Computed mean nearest-neighbour distance and Young's modulus for a set of crystals of space group Pm

Calculated values (PET-MAD-S 1.6, UPET 0.3.1) of the mean nearest-neighbour distance and Young's modulus for 8 crystals of space group Pm follow.

```
crystal,mean nearest-neighbour distance (Å),Young's modulus (GPa)
GaIn5Sb3As2P,2.6266,63.12
ZrHf5N4,2.2689,286.00
SiGe4Sn2Pb,2.5615,73.51
Al6SbAs2P3,2.4145,101.50
Ga4In6Sb3AsP6,2.5229,76.92
Nb3Ga3N8,1.9275,133.27
Sn2Pb2TeSeS2,2.8147,28.35
ZrHf6TiC2N6,2.2438,365.22
```

Where the mean nearest-neighbour distance is larger, the Young's modulus is mostly lower. The tendency fails for ZrHf5N4 and Nb3Ga3N8. Although ZrHf5N4 has the larger mean nearest-neighbour distance (2.2689 Å against 1.9275 Å), its Young's modulus is higher (286.00 GPa against 133.27 GPa). Young's modulus ranges from 28.35 GPa for Sn2Pb2TeSeS2 to 365.22 GPa for ZrHf6TiC2N6. Averaged over the 3 crystals that contain nitrogen, the Young's modulus is 261.50 GPa. For the remaining crystals it is 68.68 GPa.

Some of these crystals exist only on paper. Calculations of this kind cannot tell which ones can be made.